### Table of calculated maximum zone-centre phonon frequency without LO shift and c-axis Drude plasma energy for crystals of space group P6/mmm

The table below lists the maximum zone-centre phonon frequency without LO shift and c-axis Drude plasma energy of 15 crystals of space group P6/mmm, calculated with PBEsol in the unnamed code.

```
crystal,"max. phonon at Γ, no LO shift (cm⁻¹)",c-axis Drude plasma energy (eV)
ScB2,767.8,5.409
MgB2,693.8,6.824
YB2,624.2,4.798
SrSi2,417.0,3.518
TaCu2,259.8,7.466
SrGa2Pt3,242.9,8.661
SrGa2Ag3,191.0,6.596
In2Ni3Ag,250.0,6.435
InNi3Sn2,253.6,6.354
SrGa2Ir3,274.1,7.785
BaLi5,325.9,4.705
MoB2,865.5,9.072
Cu2W,272.2,5.859
Ni3CuSn2,281.5,6.494
Ni3Sn2Sb,250.2,6.138
```

For the crystals listed, the c-axis Drude plasma energy gives no reliable indication of the maximum zone-centre phonon frequency without LO shift. The highest c-axis Drude plasma energy in the table belongs to MoB2 (9.072 eV), the lowest to SrSi2 (3.518 eV).